**Computed maximum gap near the Fermi level, distance to the site's neighbours and change in volume per atom, point defects in crystals that contain silicon**

For 10 point defects in crystals that contain silicon, the table shows maximum gap near the Fermi level, distance to the site's neighbours and change in volume per atom. These are results of r2SCAN calculations run in the unnamed plane-wave code.

```
crystal        crystal structure                                                            defect  max. gap near the Fermi level (eV)  mean distance to neighbours (Å)  change in volume (%)
Si2GeO6                       C2                                                            25% Ga                                 4.8                           1.8240                   3.1
SiO2                      rutile  F-doped, +1% biaxial strain in the (001) plane, cell of 24 atoms                                 5.1                           1.9629                   2.0
SiGe                        P2_1                                         B-doped, cell of 32 atoms                                 0.6                           2.1147                  -2.6
Si4GeSnC4                    I-4                                        Pb-doped, cell of 40 atoms                                 1.0                           2.4291                   1.9
Si2N2O                    Cmc2_1                                                            25% Sb                                 2.4                           2.4661                   5.8
Cu2SiS3                   Cmc2_1                                        Cd-doped, cell of 36 atoms                                 0.5                           2.5257                   2.5
Si                          Cmcm                                        Sb-doped, cell of 36 atoms                                 0.5                           2.5757                   1.4
Mg2Si2AsP3                    C2                                        Sb-doped, cell of 32 atoms                                 1.4                           2.6340                   2.3
RuSi                       P2_13                                        Tc-doped, cell of 32 atoms                                 0.2                           2.6955                   0.2
Ag2HgSiTe2Se2                 C2                                        Au-doped, cell of 32 atoms                                 0.4                           2.7263                  -1.1
```

Crystals with a larger distance to the site's neighbours mostly have a smaller maximum gap near the Fermi level. Not every pair follows the tendency. Si2N2O with 25% Sb has a larger distance to the site's neighbours than B-doped SiGe (2.4661 Å and 2.1147 Å), but its maximum gap near the Fermi level is larger (2.4 eV and 0.6 eV). The 3 crystals that contain oxygen have a mean distance to the site's neighbours of 2.0843 Å. The others average 2.5287 Å.